## Oxygen vacancies: defect formation energy and outward shift of the neighbours

Each row is one of 8 oxygen vacancies, and the columns give its defect formation energy and outward shift of the neighbours as calculated with SevenNet-0+D3(BJ) using SevenNet.

```
crystal    crystal structure                                      defect  defect formation energy (eV)  mean outward shift of neighbours (Å)
SiGeO4                    Pc   O vacancy (site 4 of 4), cell of 23 atoms                          3.42                                  -0.3
Sr2Ta2O7               Fd-3m  O vacancy (next to 4 Sr), cell of 43 atoms                          4.77                                   0.1
Mg4HfTiO8             P222_1   O vacancy (site 2 of 4), cell of 27 atoms                          7.11                                   0.1
ZnH2O2                     –          O vacancy, sheet, cell of 34 atoms                          3.59                                  -1.2
Si3GeO8                   C2   O vacancy (site 4 of 4), cell of 23 atoms                          5.29                                  -0.3
Li8CeO6                  R-3                 O vacancy, cell of 29 atoms                          6.20                                   0.2
SiO2                   I-4m2   O vacancy (site 2 of 3), cell of 29 atoms                          5.77                                  -0.2
CaCl2O4                    –          O vacancy, sheet, cell of 27 atoms                          0.49                                  -0.7
```

The O vacancy in Li8CeO6 has the largest outward shift of the neighbours, 0.2 Å, and the O vacancy in ZnH2O2 the smallest, -1.2 Å. There is a clear tendency in the table. Crystals whose defect formation energy is higher usually have an outward shift of the neighbours that is larger. The O vacancy in Sr2Ta2O7 and the O vacancy in SiO2 break the rule: the O vacancy in SiO2 has a higher defect formation energy (5.77 eV against 4.77 eV) and still a smaller outward shift of the neighbours (-0.2 Å against 0.1 Å).